Band gaps of crystals of space group Pmm2

Calculated band gaps for 8 crystals of space group Pmm2 follow. Method: LDA, program: GPAW. The crystal structures used here had been relaxed with PBE+D3(BJ). Unlike the other columns, mean atomic mass is fixed by the formula.

| crystal | band gap (eV) | mean atomic mass (u) |
|---|---|---|
| SrPbPI | 0.00 | 113.2 |
| MgGeI2O2 | 0.00 | 63.8 |
| NbMo3S8 | 0.00 | 53.1 |
| NbMoSn2S8 | 0.00 | 56.9 |
| SrPbAsBr | 0.18 | 112.4 |
| GaB3P2N2 | 0.46 | 24.0 |
| AlB3P2N2 | 0.48 | 18.7 |
| InB3P2N2 | 0.55 | 29.7 |

The series AlB3P2N2 0.48 eV, GaB3P2N2 0.46 eV, InB3P2N2 0.55 eV shows no steady trend in band gap. The table shows band gap falling as mean atomic mass rises. Crystals with a higher mean atomic mass mostly have a smaller band gap. The tendency does not hold for SrPbAsBr and NbMo3S8. Despite a higher mean atomic mass (112.4 u against 53.1 u), SrPbAsBr has a larger band gap, 0.18 eV against 0.00 eV. Averaged over the 3 crystals that contain boron, band gap is 0.50 eV. Over the remaining crystals it is 0.04 eV.